Distance to the site's neighbours and substitution energy of chlorine-doped crystals

The table below lists the distance to the site's neighbours and substitution energy of 10 chlorine-doped crystals, calculated with PBEsol in VASP.

| crystal | crystal structure | defect | mean distance to neighbours (Å) | substitution energy (eV) |
|---|---|---|---|---|
| NaInS2 | R-3m | Cl-doped, cell of 28 atoms | 2.8650 | −0.042 |
| MgZnTe2 | P-4m2 | Cl-doped, cell of 32 atoms | 2.7651 | 0.349 |
| MgCd2S3 | P3m1 | Cl-doped, cell of 24 atoms | 2.7123 | 0.822 |
| MgCdS2 | R3m | Cl-doped, cell of 28 atoms | 2.7049 | 0.971 |
| Sc2Ge2S5 | – | Cl-doped, sheet, cell of 36 atoms | 2.5977 | −0.085 |
| PtTeS | P3m1 | Cl-doped, cell of 27 atoms | 2.5184 | 0.547 |
| SnO2 | P4_2/mnm | Cl-doped, cell of 24 atoms | 2.4723 | 3.264 |
| Hf3AlN | Cmcm | Cl-doped, cell of 30 atoms | 2.4211 | 3.310 |
| TiO2 | P4_2/mnm | Cl-doped, cell of 24 atoms | 2.3689 | 3.062 |
| MoCS | Cmc2_1 | Cl-doped, cell of 36 atoms | 2.1694 | 2.311 |

In the table, Cl-doped Hf3AlN has the highest substitution energy and Cl-doped Sc2Ge2S5 the lowest, with values of 3.310 eV and −0.085 eV respectively. On the whole, crystals with a higher substitution energy tend to have a smaller distance to the site's neighbours, although the trend is not without exceptions. Looking closely, Cl-doped MgZnTe2 and Cl-doped Sc2Ge2S5 do not fit the pattern. The substitution energy is 0.349 eV for Cl-doped MgZnTe2 and −0.085 eV for Cl-doped Sc2Ge2S5, while the distance to the site's neighbours is 2.7651 Å for Cl-doped MgZnTe2 and 2.5977 Å for Cl-doped Sc2Ge2S5, so the distance to the site's neighbours of Cl-doped MgZnTe2 is larger. The defect energies are for neutral defects, with atoms exchanged with the pure elements.